Change in volume per atom, distance to the site's neighbours and gap between filled and empty levels of point defects in crystals that contain oxygen

Calculated change in volume per atom, distance to the site's neighbours and gap between filled and empty levels for 8 point defects in crystals that contain oxygen. Method: PBEsol. Code: unnamed code.

| crystal | crystal structure | defect | change in volume (%) | mean distance to neighbours (Å) | gap between filled and empty levels (eV) |
|---|---|---|---|---|---|
| ZrO2 | rutile | Cl-doped, cell of 24 atoms | 3.655 | 2.535 | 0.000 |
| Li2PNO2 | Cmc2_1 | 25% C | 2.232 | 1.728 | 1.068 |
| NbBiO4 | Pnna | Sb-doped, cell of 48 atoms | -0.154 | 2.112 | 2.896 |
| Cu2O | Pn-3m | Pd-doped, cell of 24 atoms | 1.036 | 2.020 | 0.000 |
| NbAlO4 | C2/m | 16.7% Ga | 0.985 | 1.975 | 3.570 |
| ZnO | zinc blende | 3.7% Pb | 2.208 | 2.270 | 0.622 |
| LaGaO3 | R-3c | 16.7% P | 23.832 | 2.458 | 0.000 |
| Sr2ZnCu2S2O2 | I4/mmm | 25% Cl | 4.677 | 2.909 | 0.000 |

Where the distance to the site's neighbours is larger, the gap between filled and empty levels is mostly smaller. One case that does not fit: ZnO with 3.7% Pb against Pd-doped Cu2O. The distance to the site's neighbours of ZnO with 3.7% Pb is larger (2.270 Å against 2.020 Å). Its gap between filled and empty levels is larger (0.622 eV against 0.000 eV). The distance to the site's neighbours of Sr2ZnCu2S2O2 with 25% Cl is the largest here, 2.909 Å. That of Li2PNO2 with 25% C is the smallest, 1.728 Å.